**The density of states near the Fermi level and work function of films with (010) faces**

The following table presents calculated values of the density of states near the Fermi level and work function for 19 films with (010) faces. The calculations were performed in VASP with RPBE. Prior to these calculations, the crystal structures were relaxed with PBEsol.

```json
[
  {"crystal": "CoNiRu(010)", "crystal structure": "Imm2", "film": "8.8 Å", "DOS within 0.2 eV of the Fermi level (states/eV per atom)": 1.661, "work function (eV)": 4.87},
  {"crystal": "TiCoMo(010)", "crystal structure": "Ima2", "film": "11.7 Å", "DOS within 0.2 eV of the Fermi level (states/eV per atom)": 1.186, "work function (eV)": 3.52},
  {"crystal": "NbMnP(010)", "crystal structure": "Pnma", "film": "7.1 Å", "DOS within 0.2 eV of the Fermi level (states/eV per atom)": 0.869, "work function (eV)": 4.18},
  {"crystal": "HfTiN(010)", "crystal structure": "Cmmm", "film": "11.2 Å", "DOS within 0.2 eV of the Fermi level (states/eV per atom)": 0.832, "work function (eV)": 3.42},
  {"crystal": "Nb2AsP(010)", "crystal structure": "Imm2", "film": "8.5 Å", "DOS within 0.2 eV of the Fermi level (states/eV per atom)": 0.719, "work function (eV)": 4.44},
  {"crystal": "IrTe2(010)", "crystal structure": "C2/m", "film": "4.0 Å", "DOS within 0.2 eV of the Fermi level (states/eV per atom)": 0.631, "work function (eV)": 4.25},
  {"crystal": "NbVS4(010)", "crystal structure": "Cmmm", "film": "16.6 Å", "DOS within 0.2 eV of the Fermi level (states/eV per atom)": 0.623, "work function (eV)": 5.30},
  {"crystal": "Ti2SiC(010)", "crystal structure": "Pmc2_1", "film": "9.4 Å", "DOS within 0.2 eV of the Fermi level (states/eV per atom)": 0.623, "work function (eV)": 4.13},
  {"crystal": "NbSb2(010)", "crystal structure": "C2/m", "film": "7.2 Å", "DOS within 0.2 eV of the Fermi level (states/eV per atom)": 0.616, "work function (eV)": 4.26},
  {"crystal": "Ta2AsP(010)", "crystal structure": "Imm2", "film": "10.2 Å", "DOS within 0.2 eV of the Fermi level (states/eV per atom)": 0.512, "work function (eV)": 4.55},
  {"crystal": "TiNbSi4(010)", "crystal structure": "Amm2", "film": "7.0 Å", "DOS within 0.2 eV of the Fermi level (states/eV per atom)": 0.505, "work function (eV)": 4.44},
  {"crystal": "NbWO4(010)", "crystal structure": "Cmmm", "film": "14.1 Å", "DOS within 0.2 eV of the Fermi level (states/eV per atom)": 0.488, "work function (eV)": 4.75},
  {"crystal": "PdSe2(010)", "crystal structure": "Pa-3", "film": "12.5 Å", "DOS within 0.2 eV of the Fermi level (states/eV per atom)": 0.461, "work function (eV)": 4.71},
  {"crystal": "MgAl2Cu2(010)", "crystal structure": "–", "film": "9 Å, Mg at the surface", "DOS within 0.2 eV of the Fermi level (states/eV per atom)": 0.411, "work function (eV)": 3.60},
  {"crystal": "Al2InCu2(010)", "crystal structure": "–", "film": "9 Å, In at the surface", "DOS within 0.2 eV of the Fermi level (states/eV per atom)": 0.364, "work function (eV)": 3.82},
  {"crystal": "Al2Cu2Sn(010)", "crystal structure": "–", "film": "9 Å, Sn at the surface", "DOS within 0.2 eV of the Fermi level (states/eV per atom)": 0.362, "work function (eV)": 4.04},
  {"crystal": "PdPtSiGe(010)", "crystal structure": "P2_1/m", "film": "7.2 Å", "DOS within 0.2 eV of the Fermi level (states/eV per atom)": 0.361, "work function (eV)": 4.52},
  {"crystal": "Al3Cu2(010)", "crystal structure": "–", "film": "9 Å, Al at the surface", "DOS within 0.2 eV of the Fermi level (states/eV per atom)": 0.361, "work function (eV)": 4.06},
  {"crystal": "CoNiSiGe(010)", "crystal structure": "Pmc2_1", "film": "17.5 Å", "DOS within 0.2 eV of the Fermi level (states/eV per atom)": 0.356, "work function (eV)": 4.15}
]
```

Within this table, the density of states near the Fermi level and the work function show no clear relation to each other. A mean work function of 3.88 eV is found for the 4 crystals that contain titanium, compared with 4.37 eV for the rest of the table. Although the density of states near the Fermi level of IrTe2(010) (0.631 states/eV per atom) is close to that of NbVS4(010) (0.623 states/eV per atom), the two differ markedly in work function, with 4.25 eV and 5.30 eV.